Values of volume per atom and density for 18 crystals that contain chromium are given below. They were calculated with UPET 0.3.1 at the PET-OMat-S level. The mean atomic mass is not a calculated result. It follows from the formula.

```
crystal       structure  volume per atom (Å³)  mean atomic mass (u)  density (g/cm³)
Ta4CrRu3N4         I4mm                 11.98                 94.59           13.107
MnCrTe2           P-3m1                 23.18                 90.53            6.484
TaCrN2             P3m1                 11.97                 65.24            9.051
ZrHfCrN3           P3m1                 10.80                 60.62            9.319
NbCrSi            P-62m                 14.19                 57.66            6.749
Ti4Ta2CrAlC4      P-3m1                 12.76                 56.70            7.376
CrFe4              C2/m                 11.41                 55.08            8.013
CrFe3            P4/mmm                 11.38                 54.88            8.010
CrFe          CsCl type                 11.28                 53.92            7.936
Cr2Co2SiGe        P-6m2                 11.82                 53.76            7.550
CrCo2Si         Heusler                 11.20                 49.49            7.338
NbCrCN              R3m                 10.13                 42.73            7.001
Ca2CrReO6         Fm-3m                 11.91                 41.44            5.779
Cr3S4              C2/m                 16.48                 40.60            4.091
CrGa2O4          spinel                 11.35                 36.49            5.341
ZrTi2CrC4          C2/m                 10.52                 35.87            5.662
Ti2CrN3            C2/m                  9.30                 31.63            5.648
Mg2CrSO8           Amm2                 12.12                 21.72            2.976
```

Ta4CrRu3N4 has the highest density in the table, at 13.107 g/cm³. Mg2CrSO8 has the lowest, at 2.976 g/cm³. The mean atomic mass and the density tend to increase together in this table. The tendency does not hold for MnCrTe2 and CrFe3. Here MnCrTe2 has the higher mean atomic mass, 90.53 u against 54.88 u, but a lower density, 6.484 g/cm³ against 8.010 g/cm³. Density equals mean atomic mass over volume per atom. For MnCrTe2 the mass is larger, but the volume per atom is also larger: 23.18 Å³ compared with 11.38 Å³ for CrFe3. The volume wins, so MnCrTe2 is less dense. NbCrSi and CrFe also break the trend. The mean atomic mass is higher for NbCrSi: 57.66 u against 53.92 u. The density of NbCrSi is nevertheless lower than that of CrFe, at 6.749 g/cm³ against 7.936 g/cm³. The volume per atom of NbCrSi is 14.19 Å³, against 11.28 Å³ for CrFe. This explains why NbCrSi is less dense despite its heavier atoms. Density is mean atomic mass over volume per atom.